GPAW 26.7.0 calculations at the PBEsol level were carried out for 8 crystals of space group Immm, and the resulting degree of spin polarisation near the Fermi level and density of states near the Fermi level are tabulated below.

```
crystal   degree of spin polarisation (%)  DOS within 0.2 eV of the Fermi level (states/eV per atom)
BaY2NiO5                            58.21                                                        0.2
CrGe2S3                             99.62                                                        0.3
Ti2CrN3                             19.13                                                        0.4
Fe2WB4                              53.63                                                        0.5
Fe2MoB4                             62.53                                                        0.5
NbCr4N5                             46.48                                                        0.7
Co2NiCu2                            59.28                                                        0.9
AlCo2Ir                             53.68                                                        1.0
```

Within this set of crystals, the degree of spin polarisation near the Fermi level shows no evident dependence on the density of states near the Fermi level. Of all entries, the density of states near the Fermi level is highest for AlCo2Ir (1.0 states/eV per atom) and lowest for BaY2NiO5 (0.2 states/eV per atom).